This memo covers 11 crystals of space group R3m. Their band gaps come from BLYP calculations run in VASP and are given in the table that follows. The structures used here were first relaxed with PBEsol. The tabulated values were then calculated on those fixed structures. Note for newcomers: the mean atomic mass column comes from the chemical formula, not from the calculations.

\begin{tabular}{lrr}
\hline
crystal & band gap (eV) & mean atomic mass (u) \\
\hline
BaSrZr2O6 & 3.458 & 50.34 \\
GeS & 0.284 & 52.34 \\
Si2GeC & 0.000 & 35.20 \\
In5AsP4 & 0.245 & 77.29 \\
SnGeSiC & 0.000 & 57.86 \\
GeTe & 0.456 & 100.11 \\
Ga5AsP4 & 1.293 & 54.74 \\
Al5AsP4 & 1.535 & 33.37 \\
SiC & 0.000 & 20.05 \\
Na4Sb4Se7S & 0.781 & 72.74 \\
ZnSnSbAs & 0.000 & 95.19 \\
\hline
\end{tabular}

- The series Al5AsP4 1.535 eV, Ga5AsP4 1.293 eV, In5AsP4 0.245 eV replaces a single element by the next one down its group, and each replacement lowers the band gap.
- There is no clear connection here between mean atomic mass and band gap.
- The mean band gap is 0.000 eV among the 3 crystals that contain silicon and 1.006 eV among those that do not.

Expect band gaps from BLYP to be smaller than measured values in most cases. Keep in mind that these calculations say nothing about whether every crystal listed can actually be made. Some are known only on paper.